### Density and lattice parameter a across crystals of the ReO3 type

The table below collects the density and lattice parameter a for 16 crystals of the ReO3 type, computed with PBE in VASP. Unlike the other columns, the mean atomic mass follows from the formula alone.

| crystal | density (g/cm³) | a (Å) | mean atomic mass (u) |
|---|---|---|---|
| Hf3Te | 7.402 | 5.299 | 165.8 |
| ZnBi3 | 6.962 | 5.486 | 173.1 |
| WO3 | 6.831 | 3.834 | 58.0 |
| Cu3C | 5.924 | 3.844 | 50.7 |
| Sm3Ta | 5.760 | 5.669 | 158.0 |
| Mo3Si | 5.581 | 4.547 | 79.0 |
| La3Hf | 4.792 | 5.908 | 148.8 |
| Zn3O | 4.737 | 4.205 | 53.0 |
| InSb3 | 4.164 | 5.763 | 120.0 |
| Sc3Ir | 4.076 | 5.108 | 81.8 |
| GaGe3 | 3.749 | 5.032 | 71.9 |
| AsH3 | 2.717 | 3.625 | 19.5 |
| SnCl3 | 2.640 | 5.212 | 56.3 |
| ScF3 | 2.510 | 4.070 | 25.5 |
| Al3N | 2.453 | 4.006 | 23.7 |
| Li3Dy | 1.695 | 5.641 | 45.8 |

There's a trend here: go to a higher density and the mean atomic mass tends to be higher too. Not every pair fits. With 5.924 g/cm³, Cu3C has a higher density than Sc3Ir (4.076 g/cm³), and still its mean atomic mass of 50.7 u is lower than that of Sc3Ir, 81.8 u. The heavier atoms of Sc3Ir would push its density up, but they take up more room, 33.31 Å³ per atom against 14.20 Å³ for Cu3C. Density is mean atomic mass over volume per atom, so Sc3Ir ends up less dense.